We consider 13 films that contain silicon. For each of them, work function and density of states near the Fermi level were calculated with PBE, using SIESTA. The crystal structures were relaxed beforehand with PBEsol.

| crystal | crystal structure | film | work function (eV) | DOS within 0.2 eV of the Fermi level (states/eV per atom) |
|---|---|---|---|---|
| HfTiSi2(010) | P2_1/m | 3.7 Å | 3.875 | 0.71 |
| PdPtSi2(100) | Pmn2_1 | 3.6 Å | 4.862 | 0.63 |
| TiSi2(001) | Cmcm | 3.6 Å | 4.103 | 0.69 |
| W2MoSi6(110) | Fmmm | 5.9 Å | 4.700 | 0.54 |
| TiIrSi2(010) | P2_1/m | 4.0 Å | 4.716 | 0.55 |
| Hf2SiC(100) | Pmn2_1 | 8.0 Å | 3.731 | 0.52 |
| LaMn2Si2(101) | I4/mmm | 7.4 Å | 4.164 | 0.80 |
| Ru2Si(001) | Pnma | 3.7 Å | 4.334 | 0.83 |
| Si3C(11-20) | P3m1 | 10.1 Å | 4.513 | 0.17 |
| CoNiIrSi6(100) | I4mm | 3.8 Å | 4.474 | 0.40 |
| HfSi2(100) | Fddd | 6.3 Å | 3.623 | 0.55 |
| ZrTiSiGe(010) | P2_1/m | 3.7 Å | 3.660 | 1.11 |
| TaSiC2(11-20) | P6_3mc | 6.4 Å | 3.680 | 0.26 |

Now we compare the work function with the density of states near the Fermi level. In this table, no clear relation between them can be seen.